**Crystals of the CsCl type: calculated mean nearest-neighbour distance and bulk modulus**

In the table that follows, each of 11 crystals of the CsCl type is listed with its mean nearest-neighbour distance and bulk modulus, as calculated in VASP with PBEsol.

<table>
<tr><th>crystal</th><th>mean nearest-neighbour distance (Å)</th><th>bulk modulus (GPa)</th></tr>
<tr><td>GdMg</td><td>3.274</td><td>40</td></tr>
<tr><td>MnCo</td><td>2.432</td><td>222</td></tr>
<tr><td>NiCu</td><td>2.415</td><td>193</td></tr>
<tr><td>KLi</td><td>3.868</td><td>6</td></tr>
<tr><td>TaCu</td><td>2.670</td><td>206</td></tr>
<tr><td>TiAg</td><td>2.798</td><td>125</td></tr>
<tr><td>TiMo</td><td>2.706</td><td>187</td></tr>
<tr><td>MnW</td><td>2.571</td><td>290</td></tr>
<tr><td>ZrV</td><td>2.847</td><td>104</td></tr>
<tr><td>AuPd</td><td>2.737</td><td>185</td></tr>
<tr><td>HfPd</td><td>2.840</td><td>169</td></tr>
</table>

If we order the crystals by mean nearest-neighbour distance, the bulk modulus mostly decreases along the list, so a larger mean nearest-neighbour distance tends to come with a lower bulk modulus. A case that runs against it is MnW, whose mean nearest-neighbour distance of 2.571 Å exceeds the 2.415 Å of NiCu, while its bulk modulus of 290 GPa is higher than the value for NiCu, 193 GPa. The mean nearest-neighbour distance ranges from 2.415 Å for NiCu up to 3.868 Å for KLi.